# Table of gap between filled and empty levels, maximum shift of a host atom and defect formation energy for point defects in crystals that contain indium

Using the unnamed code and r2SCAN+rVV10, we obtained the gap between filled and empty levels, maximum shift of a host atom and defect formation energy of 9 point defects in crystals that contain indium, listed in the table that follows.

| crystal | crystal structure | defect | gap between filled and empty levels (eV) | max. shift of a host atom (Å) | defect formation energy (eV) |
|---|---|---|---|---|---|
| Sc3Al3GaIn4BN12 | P3 | In vacancy (site 3 of 4), cell of 23 atoms | 0.714 | 0.1 | 6.20 |
| YScInN3 | P3m1 | In-on-Sc antisite (site 1 of 2), cell of 36 atoms | 1.544 | 0.1 | 4.48 |
| InN | rock salt | F interstitial, cell of 33 atoms | 0.000 | 1.7 | 1.77 |
| AlIn3N4 | P-43m | O interstitial, cell of 33 atoms | 0.621 | 0.8 | 0.46 |
| Y3Sc4InN8 | Pmmm | N vacancy (next to 4 Sc and 2 Y), cell of 31 atoms | 0.000 | 0.1 | 4.03 |
| Ga3In2N5 | R3m | Li interstitial, cell of 31 atoms | 0.000 | 0.1 | 0.55 |
| Al3InP4 | I-42m | In-on-Al antisite (site 1 of 2), cell of 32 atoms | 1.922 | 0.1 | 0.83 |
| Sc3Ga2InN6 | P3m1 | Sc-on-In antisite, cell of 48 atoms | 1.458 | 0.1 | -4.54 |
| GaIn3Se4 | P3m1 | Ga vacancy, cell of 31 atoms | 0.000 | 1.1 | 2.39 |

Comparing the defect formation energy with the maximum shift of a host atom, no clear trend emerges across these crystals. The defect formation energy is highest for the In vacancy in Sc3Al3GaIn4BN12 (6.20 eV) and lowest for the Sc-on-In antisite in Sc3Ga2InN6 (-4.54 eV). All defects are neutral, and their energies refer to atoms exchanged with the pure elements.